Crystals of space group R3m: lattice thermal conductivity at 300 K, density and mean nearest-neighbour distance

Listed below are the lattice thermal conductivity at 300 K, density and mean nearest-neighbour distance of 10 crystals of space group R3m, as calculated in UPET 0.3.1 with PET-MAD-S 1.6.

| crystal | lattice thermal conductivity at 300 K (W/(m K)) | density (g/cm³) | mean nearest-neighbour distance (Å) |
|---|---|---|---|
| Si7Ge | 73.09 | 2.73 | 2.3595 |
| Al5As3P2 | 56.14 | 3.19 | 2.4067 |
| Si7Sn | 46.55 | 3.00 | 2.3785 |
| GaAl3As4 | 43.18 | 4.08 | 2.4569 |
| AlInP2 | 36.69 | 3.67 | 2.4124 |
| Ga5As3P2 | 30.05 | 4.85 | 2.3973 |
| Al2GaInP4 | 29.18 | 3.47 | 2.3824 |
| In5As3P2 | 25.28 | 5.23 | 2.5896 |
| AlIn3As2P2 | 21.40 | 4.72 | 2.5229 |
| GaIn6As7 | 15.11 | 5.51 | 2.5993 |

Of the crystals in the table, Si7Ge has the highest lattice thermal conductivity at 300 K (73.09 W/(m K)) and GaIn6As7 the lowest (15.11 W/(m K)). As a general tendency, rather than a rule, the crystals with a higher density are those with a lower lattice thermal conductivity at 300 K. The tendency does not hold for GaAl3As4 and Al2GaInP4. The density is 4.08 g/cm³ for GaAl3As4 and 3.47 g/cm³ for Al2GaInP4, but the lattice thermal conductivity at 300 K of GaAl3As4, 43.18 W/(m K), is higher than the 29.18 W/(m K) of Al2GaInP4.